The table contains 8 gold-doped crystals together with their maximum atomic spin moment and maximum gap near the Fermi level, which were calculated with HSE06 in VASP 6.6.1. The atomic positions and cell shapes came from an earlier relaxation with r2SCAN.

```
crystal   crystal structure                             defect  max. spin moment of an atom (μB)  max. gap near the Fermi level (eV)
Si3N4                  P31c         Au-doped, cell of 28 atoms                              0.42                                 1.9
CdBr2                     –  Au-doped, sheet, cell of 36 atoms                              0.40                                 2.0
MgHgSe2                P3m1         Au-doped, cell of 36 atoms                              0.13                                 0.7
Al2O3                  R-3c         Au-doped, cell of 40 atoms                              0.93                                 3.2
ZnSiO3                  R-3         Au-doped, cell of 40 atoms                              0.60                                 2.1
MgGeO3                  R-3         Au-doped, cell of 40 atoms                              0.60                                 1.8
CdS                wurtzite         Au-doped, cell of 36 atoms                              0.27                                 1.2
Mg2Sn3O8             P6_3mc         Au-doped, cell of 26 atoms                              0.55                                 0.9
```

- Crystals with a larger maximum gap near the Fermi level tended to have a larger maximum atomic spin moment as well.
- This did not hold for Au-doped CdBr2 and Au-doped MgGeO3. The maximum gap near the Fermi level of Au-doped CdBr2 was larger, 2.0 eV against 1.8 eV, yet its maximum atomic spin moment was smaller, 0.40 μB against 0.60 μB.
- Of all the crystals in the table, Au-doped Al2O3 had the largest maximum gap near the Fermi level (3.2 eV), and Au-doped MgHgSe2 had the smallest maximum gap near the Fermi level (0.7 eV).